**Calculated Poisson's ratio, elastic constant C33 and shear modulus of elemental crystals**

The table below gives the Poisson's ratio, elastic constant C33 and shear modulus of 12 elemental crystals, calculated with PET-OMAD-S in UPET.

```json
[
  {"crystal": "Be", "structure": "hcp", "Poisson's ratio": 0.09, "C33 (GPa)": 308, "shear modulus (GPa)": 134},
  {"crystal": "Li", "structure": "hcp", "Poisson's ratio": 0.34, "C33 (GPa)": 27, "shear modulus (GPa)": 4},
  {"crystal": "Os", "structure": "hcp", "Poisson's ratio": 0.24, "C33 (GPa)": 808, "shear modulus (GPa)": 238},
  {"crystal": "Pd", "structure": "hcp", "Poisson's ratio": 0.42, "C33 (GPa)": 285, "shear modulus (GPa)": 34},
  {"crystal": "Na", "structure": "hcp", "Poisson's ratio": 0.35, "C33 (GPa)": 16, "shear modulus (GPa)": 3},
  {"crystal": "Sb", "structure": "P6/mmm", "Poisson's ratio": 0.40, "C33 (GPa)": 142, "shear modulus (GPa)": 15},
  {"crystal": "Sr", "structure": "hcp", "Poisson's ratio": 0.28, "C33 (GPa)": 27, "shear modulus (GPa)": 6},
  {"crystal": "Al", "structure": "hcp", "Poisson's ratio": 0.38, "C33 (GPa)": 128, "shear modulus (GPa)": 20},
  {"crystal": "Ge", "structure": "I4/mmm", "Poisson's ratio": 0.29, "C33 (GPa)": 114, "shear modulus (GPa)": 28},
  {"crystal": "Rh", "structure": "hcp", "Poisson's ratio": 0.31, "C33 (GPa)": 477, "shear modulus (GPa)": 133},
  {"crystal": "Ti", "structure": "hcp", "Poisson's ratio": 0.31, "C33 (GPa)": 196, "shear modulus (GPa)": 48},
  {"crystal": "Re", "structure": "hcp", "Poisson's ratio": 0.33, "C33 (GPa)": 502, "shear modulus (GPa)": 131}
]
```

There is a general tendency for the elastic constant C33 to be higher where the shear modulus is higher. An exception can be seen in Be, whose shear modulus (134 GPa) is higher than that of Re (131 GPa), while its elastic constant C33 (308 GPa) is lower than that of Re (502 GPa). The highest elastic constant C33 belongs to Os (808 GPa), and the lowest elastic constant C33 to Na (16 GPa).